Crystals of space group P3m1: calculated band gap, elastic constant C33 and mean nearest-neighbour distance

The following table summarises the band gap, elastic constant C33 and mean nearest-neighbour distance obtained so far for 13 crystals of space group P3m1. Every value comes from a calculation with LDA, run in SIESTA.

```
crystal      band gap (eV)  C33 (GPa)  mean nearest-neighbour distance (Å)
SiSn                   0.0     139.29                                2.546
Zn2AsBr                0.0      56.27                                2.417
GaSbAs2                0.0      54.19                                2.525
Zn2PBr                 0.0      63.75                                2.341
ZrSeS                  0.3      54.69                                2.579
LiInS2                 0.6      60.12                                2.377
AlSiPS                 0.6      30.00                                2.287
LiGaS2                 0.6      72.19                                2.240
Zn2PI                  0.9      63.25                                2.385
Mg2Cd2TeSe3            1.0      75.90                                2.609
Mg2PI                  1.2      37.03                                2.539
LiAlS2                 1.5      68.25                                2.223
Li4I3Cl                4.2      23.04                                2.569
```

No consistent trend links the elastic constant C33 to the band gap across these crystals.